### Band gap and formation energy of crystals of space group Pca2_1

The table below lists the band gap and formation energy of 11 crystals of space group Pca2_1, calculated with PBEsol in GPAW 26.7.0. Unlike the other columns, the mean atomic mass comes from the formula alone and not from the calculations.

| crystal | band gap (eV) | mean atomic mass (u) | formation energy (eV/atom) |
|---|---|---|---|
| BeSiN2 | 4.4 | 16.3 | -1.1909 |
| HfO2 | 4.3 | 70.2 | -3.5441 |
| ZrO2 | 3.8 | 41.1 | -3.5372 |
| NaGeNO | 3.0 | 31.4 | -1.0901 |
| LiGaS2 | 2.2 | 35.2 | -0.9472 |
| HfS2 | 1.0 | 80.9 | -1.5138 |
| ZrS2 | 0.8 | 51.8 | -1.5545 |
| ZrSe2 | 0.5 | 83.1 | -1.2472 |
| PdPtSe4 | 0.0 | 102.9 | -0.2638 |
| PdTeS | 0.0 | 88.7 | -0.2935 |
| MnTeS | 0.0 | 71.5 | -0.3062 |

The formation energy ranges from -3.5441 eV/atom for HfO2 to -0.2638 eV/atom for PdPtSe4. On the whole, the formation energy runs against the band gap. Where the band gap is larger, the formation energy is usually lower. Not every pair follows it, however. For BeSiN2 the band gap is 4.4 eV and for ZrS2 it is 0.8 eV, so BeSiN2 has the larger band gap, but its formation energy of -1.1909 eV/atom is higher than the -1.5545 eV/atom found for ZrS2.